### Computed lattice parameter c and maximum atomic spin moment for a set of crystals of space group P-1 that contain oxygen

For 11 crystals of space group P-1 that contain oxygen, the lattice parameter c and maximum atomic spin moment were calculated with PBE using the unnamed code, and the results are collected in the table below. Unlike the other columns, the mean atomic mass requires no calculation, as it is fixed by the formula.

```json
[
  {"crystal": "Gd4LuSc3O12", "mean atomic mass (u)": 56.5, "c (Å)": 8.1187, "max. spin moment of an atom (μB)": 6.79},
  {"crystal": "Gd4Lu3ScO12", "mean atomic mass (u)": 69.5, "c (Å)": 8.2957, "max. spin moment of an atom (μB)": 6.78},
  {"crystal": "La2MnSiO6", "mean atomic mass (u)": 45.7, "c (Å)": 5.5352, "max. spin moment of an atom (μB)": 4.04},
  {"crystal": "La2FeSiO6", "mean atomic mass (u)": 45.8, "c (Å)": 5.4803, "max. spin moment of an atom (μB)": 3.26},
  {"crystal": "Li2TiCoO4", "mean atomic mass (u)": 23.1, "c (Å)": 5.9160, "max. spin moment of an atom (μB)": 2.41},
  {"crystal": "La2NiSiO6", "mean atomic mass (u)": 46.1, "c (Å)": 5.4381, "max. spin moment of an atom (μB)": 1.57},
  {"crystal": "Y4TiNi3O12", "mean atomic mass (u)": 38.6, "c (Å)": 7.5181, "max. spin moment of an atom (μB)": 1.37},
  {"crystal": "Li2CuW2O8", "mean atomic mass (u)": 44.1, "c (Å)": 5.9815, "max. spin moment of an atom (μB)": 0.61},
  {"crystal": "Cu4P2O9", "mean atomic mass (u)": 30.7, "c (Å)": 8.1703, "max. spin moment of an atom (μB)": 0.60},
  {"crystal": "Li2CuMo2O8", "mean atomic mass (u)": 30.6, "c (Å)": 6.0642, "max. spin moment of an atom (μB)": 0.58},
  {"crystal": "HfTiTaNbO8", "mean atomic mass (u)": 52.4, "c (Å)": 5.7382, "max. spin moment of an atom (μB)": 0.53}
]
```

The lattice parameter c ranges from 5.4381 Å for La2NiSiO6 to 8.2957 Å for Gd4Lu3ScO12. No clear trend links the lattice parameter c to the maximum atomic spin moment across this set. For Gd4LuSc3O12, the lattice parameter c is 8.1187 Å and the maximum atomic spin moment 6.79 μB. For Cu4P2O9, the figures are 8.1703 Å and 0.60 μB, so a similar lattice parameter c comes with a clearly different maximum atomic spin moment. The mean lattice parameter c is 5.4845 Å among the 3 crystals that contain silicon and 6.9753 Å among the rest.